### Crystals that contain strontium: formation energy, degree of spin polarisation near the Fermi level and net spin moment per atom

Calculations with PBE in GPAW 26.7.0 provide the formation energy, degree of spin polarisation near the Fermi level and net spin moment per atom of the 6 crystals that contain strontium gathered in the table below. Unlike the other columns, the mean atomic mass requires no calculation of this kind, since it is fixed by the formula alone.

```
crystal     structure  formation energy (eV/atom)  degree of spin polarisation (%)  mean atomic mass (u)  net moment per atom (μB)
Sr2TaVO6       P4/mmm                     -2.8419                            84.90                  50.3                     0.199
SrMgVO4          I4mm                     -2.4072                            84.01                  32.4                     0.122
SrRuO3           Imma                     -1.7784                            53.35                  47.3                     0.389
SrRu2PbO6       I-42m                     -1.3519                            33.31                  59.3                     0.352
Sr2TiTaSe6     P4/mmm                     -1.1659                             9.94                  87.8                     0.021
SrCo2As2       I4/mmm                     -0.5906                            27.50                  71.1                     0.202
```

Among these crystals the formation energy is highest for SrCo2As2, at -0.5906 eV/atom, and lowest for Sr2TaVO6, at -2.8419 eV/atom. Comparing the formation energy with the degree of spin polarisation near the Fermi level, one finds that a higher formation energy goes with a lower degree of spin polarisation near the Fermi level in most of the table. Compare SrCo2As2 and Sr2TiTaSe6. Although the formation energy of SrCo2As2 is higher (-0.5906 eV/atom against -1.1659 eV/atom), its degree of spin polarisation near the Fermi level (27.50 %) is higher than the 9.94 % of Sr2TiTaSe6.